# Band gap and maximum zone-centre phonon frequency without LO shift for crystals that contain rubidium

VASP was used with r2SCAN to calculate the band gap and maximum zone-centre phonon frequency without LO shift of the 9 crystals that contain rubidium tabulated below.

\begin{tabular}{lrr}
\hline
crystal & band gap (eV) & max. phonon at Γ, no LO shift (cm⁻¹) \\
\hline
RbMgSb (P4/nmm) & 1.48 & 261.79 \\
RbN2 (I4/mmm) & 0.00 & 2003.03 \\
CsRbPtCl6 (F-43m) & 2.20 & 333.73 \\
RbYS2 (R-3m) & 2.74 & 273.78 \\
Rb2VF6 (Fm-3m) & 0.00 & 603.63 \\
Rb2O (rutile) & 0.49 & 255.65 \\
RbSnBr3 (cubic perovskite) & 0.62 & 44.41 \\
Rb2PdCl4 (P4/mmm) & 1.87 & 317.51 \\
Cs2RbBiF6 (Fm-3m) & 5.26 & 471.80 \\
\hline
\end{tabular}

The maximum zone-centre phonon frequency without LO shift of a crystal here gives little indication of its band gap.